Table 1 lists the band gap and mean nearest-neighbour distance of 11 films that contain zinc. I calculated all values with HSE06 in VASP.

```
crystal            crystal structure   film  band gap (eV)  mean nearest-neighbour distance (Å)
SrZnAsF(100)                  P4/nmm  8.1 Å            1.6                                 2.44
ZnInAgTe3(010)                    Cm  6.7 Å            1.8                                 2.67
ZnAlSbTe(11-20)                  R3m  8.7 Å            1.9                                 2.63
KZnP(11-20)                 P6_3/mmc  8.1 Å            2.1                                 2.57
SrZn2P2(11-20)                 P-3m1  4.0 Å            2.2                                 2.48
ZnHgS2(11-20)                    R3m  7.9 Å            2.4                                 2.35
ZnAlAsSe(11-20)                  R3m  8.0 Å            2.7                                 2.41
CdZnS2(110)                    I-42d  7.9 Å            3.1                                 2.34
MgZnSe2(110)                   I-42d  6.2 Å            3.3                                 2.44
MgZn3Cd2S6(10-10)               P31m  5.9 Å            3.6                                 2.33
Ta2ZnO6(100)                P4_2/mnm  7.1 Å            4.8                                 1.89
```

As a rule, though not without exception, a crystal with a larger mean nearest-neighbour distance has a smaller band gap here. I find a departure from this tendency in KZnP(11-20) and SrZnAsF(100). The mean nearest-neighbour distance is 2.57 Å for KZnP(11-20) and 2.44 Å for SrZnAsF(100), so it is larger for KZnP(11-20), yet the band gap of KZnP(11-20), 2.1 eV, is larger than the 1.6 eV of SrZnAsF(100). At 4.8 eV, the band gap of Ta2ZnO6(100) is the largest in the table. The smallest band gap, 1.6 eV, belongs to SrZnAsF(100).